Listed here are 6 point defects in crystals that contain arsenic with their maximum atomic spin moment, maximum gap near the Fermi level and maximum shift of a host atom. The values were calculated with r2SCAN, using VASP.

```
crystal    crystal structure                                     defect  max. spin moment of an atom (μB)  max. gap near the Fermi level (eV)  max. shift of a host atom (Å)
Al4SbAs3                Pmm2          Sb interstitial, cell of 33 atoms                              0.22                               0.211                           1.50
Al5AsP4                  I-4        Al-on-As antisite, cell of 40 atoms                              0.18                               0.508                           0.17
Al4GaAsP4                 Cm  P vacancy (site 1 of 4), cell of 29 atoms                              0.06                               1.121                           0.24
Al3SbAs2               I-4m2               As vacancy, cell of 29 atoms                              0.04                               0.226                           0.37
Al3AsPN                 Imm2                N vacancy, cell of 29 atoms                              0.04                               0.303                           0.29
Ca3AsCl3               Pm-3m               Cl vacancy, cell of 27 atoms                              0.03                               1.244                           0.02
```

The maximum shift of a host atom is largest for the Sb interstitial in Al4SbAs3 and smallest for the Cl vacancy in Ca3AsCl3, the two values being 1.50 Å and 0.02 Å. A larger maximum shift of a host atom generally goes with a smaller maximum gap near the Fermi level in this table, with some exceptions. One exception is the P vacancy in Al4GaAsP4: its maximum shift of a host atom of 0.24 Å is larger than the 0.17 Å of the Al-on-As antisite in Al5AsP4, but its maximum gap near the Fermi level, 1.121 eV, is larger than that of the Al-on-As antisite in Al5AsP4, 0.508 eV.